### Ionisation energy, electron affinity and band gap of films that contain arsenic

The table below collects the ionisation energy, electron affinity and band gap for 10 films that contain arsenic, computed with LDA in VASP 6.6.1. One thing to keep in mind is that the structures were relaxed beforehand with a different method, PBEsol.

```
crystal         crystal structure                    film  ionisation energy (eV)  electron affinity (eV)  band gap (eV)
AlIn2As3(010)                Imm2                   6.3 Å                     5.2                    4.84           0.35
In3As2P(110)                    –  13 Å, P at the surface                     5.1                    4.66           0.49
CdGeAs2(110)                I-42d                   4.2 Å                     5.5                    4.61           0.92
Al3AsP2(11-20)               P3m1                   7.8 Å                     5.8                    4.60           1.18
NaAsF6(001)                 Fm-3m                   4.0 Å                     9.8                    4.48           5.28
GaAlAs2(11-20)                R3m                  16.0 Å                     5.3                    4.46           0.84
Al4GaAs5(100)                Imm2                   8.0 Å                     5.5                    4.42           1.06
GaIn2As3(100)               I-4m2                   8.4 Å                     5.1                    4.30           0.75
Al3As2P(100)                I-4m2                   4.0 Å                     5.9                    4.00           1.87
BaCdAsF(100)               P4/nmm                  10.9 Å                     3.8                    3.02           0.79
```

If we look down the band gap column, NaAsF6(001) has the largest band gap, 5.28 eV, while AlIn2As3(010) has the smallest band gap, 0.35 eV. Most of the time, the crystal with the larger band gap is also the one with the higher ionisation energy. Take BaCdAsF(100) and AlIn2As3(010), though. The band gap of BaCdAsF(100) is larger, 0.79 eV to 0.35 eV, but its ionisation energy, at 3.8 eV, is lower than the 5.2 eV of AlIn2As3(010).